For 18 crystals of space group Cm, the following table gives the bulk modulus, volume per atom and shear modulus as calculated with PET-MAD-S 1.6 in UPET 0.3.1.

```
crystal      bulk modulus (GPa)  volume per atom (Å³)  shear modulus (GPa)
GaIn5Sb6                     44                33.918                 21.9
AlGa2In3Sb6                  45                31.977                 23.9
AlGa3In2Sb6                  46                31.005                 25.8
AlGa4Sb4P                    53                27.070                 32.8
Ga2In3As2P3                  64                24.395                 35.3
PtGe4Te3Se2                  49                23.980                 12.1
Al5SbAs3P                    65                23.614                 38.5
Ga3In2P5                     72                22.292                 41.8
Al3Ga2InP6                   77                21.218                 44.4
Zn2AlAgSeS3                  66                21.166                 24.4
AlGa2AsP2                    74                21.147                 45.4
AlInBAs3                     76                20.974                 46.5
TaWMo2As6                    98                18.129                 69.7
TaNbMo3                     169                16.598                 79.5
VW2Si3Ge3                   179                13.915                150.5
Zr2WMo3N6                   261                10.860                142.1
InB2N3                      145                10.721                 78.5
NbMoN2                      288                10.439                183.2
```

A higher bulk modulus mostly goes with a smaller volume per atom in this table, although the trend is not strict. Al3Ga2InP6 goes against this: its bulk modulus is higher than that of AlGa2AsP2 (77 GPa against 74 GPa), yet its volume per atom is larger (21.218 Å³ against 21.147 Å³). Looking down the volume per atom column, the largest value belongs to GaIn5Sb6 (33.918 Å³) and the smallest to NbMoN2 (10.439 Å³). The mean volume per atom is 10.673 Å³ among the 3 crystals that contain nitrogen, compared with 23.427 Å³ among the rest.

Not all of these crystals are known to be makeable. Calculations like these cannot show that, and some of the crystals exist only on paper.